### Crystals of space group C2: effective hole mass, effective electron mass and mean nearest-neighbour distance

Listed below are 19 crystals of space group C2 together with their effective hole mass, effective electron mass and mean nearest-neighbour distance, as obtained from calculations with PBE in CP2K 2026.2.

```
crystal      hole mass (mₑ)  electron mass (mₑ)  mean nearest-neighbour distance (Å)
Ge3SnF8               1.906               0.952                               1.9702
SiGeS2O2              1.292               0.822                               1.8413
ZrSi2O6               3.630               0.740                               1.6679
GeCO4                 3.763               0.704                               1.4766
SnC3O8                3.095               0.666                               1.4349
Si4GeSnO12            2.992               0.646                               1.6603
Si2GeSnO8             3.116               0.615                               1.6773
ScGaSi2O7             2.182               0.607                               1.7141
Si2SnO6               2.833               0.595                               1.6692
Ge2CO6                3.916               0.533                               1.5654
SiGeSn2O8             3.805               0.519                               1.7547
LuYSi2O7              2.510               0.496                               1.7506
MgGa2Se2S2            0.544               0.207                               2.3842
Al5In3As2P6           0.244               0.167                               2.4440
MgZn4CdO6             0.421               0.138                               2.0223
Ge3Sn3N8              1.602               0.129                               1.9194
Al2Ag2TeSe3           0.310               0.116                               2.5203
Zn2Ge2AsP3            0.138               0.065                               2.3879
Al3GaIn2Sb6           0.056               0.024                               2.7307
```

The crystals Ge3SnF8 and Al3GaIn2Sb6 mark the two ends of the range in effective electron mass, with 0.952 mₑ and 0.024 mₑ, respectively. In general, the mean nearest-neighbour distance is smaller where the effective electron mass is larger. The trend does not hold for all pairs. The effective electron mass of Ge3SnF8 is larger than that of Ge2CO6 (0.952 mₑ against 0.533 mₑ), but its mean nearest-neighbour distance is larger (1.9702 Å against 1.5654 Å).